The table below gives the density of states near the Fermi level and distance to the site's neighbours of 11 point defects in crystals that contain aluminium, all calculated with PBE in VASP.

| crystal | crystal structure | defect | DOS within 0.4 eV of the Fermi level (states/eV per atom) | mean distance to neighbours (Å) |
|---|---|---|---|---|
| Ti12AlIn3N4 | Im-3m | 25% C | 1.0 | 2.11 |
| Al3Ni2 | R-3m | 25% Pd | 0.6 | 2.73 |
| AlFeCo2 | P4/mmm | 12.5% Ge | 0.5 | 2.49 |
| TiAl6W | P4/mmm | Sc-doped, cell of 32 atoms | 0.4 | 2.84 |
| Al2NiCu | Cm | 25% Fe | 0.4 | 2.67 |
| ZrAl3 | I4/mmm | Sn-doped, cell of 32 atoms | 0.3 | 2.98 |
| AlInTe2S | – | 25% I, sheet | 0.3 | 3.19 |
| Al3Pd2 | P-3m1 | Cd-doped, cell of 30 atoms | 0.3 | 2.70 |
| ZrAlN2 | P-3m1 | 12.5% C | 0.2 | 2.21 |
| Li3Al2 | R-3m | Si-doped, cell of 35 atoms | 0.2 | 2.90 |
| AlGaAsN | Pmc2_1 | 25% O | 0.1 | 2.09 |

The density of states near the Fermi level is highest for Ti12AlIn3N4 with 25% C, at 1.0 states/eV per atom, and lowest for AlGaAsN with 25% O, at 0.1 states/eV per atom. As far as this table goes, knowing the distance to the site's neighbours of a crystal tells you little about its density of states near the Fermi level. With a distance to the site's neighbours of 2.11 Å, Ti12AlIn3N4 with 25% C is very close to AlGaAsN with 25% O at 2.09 Å. Their density of states near the Fermi level is another matter, at 1.0 states/eV per atom and 0.1 states/eV per atom respectively.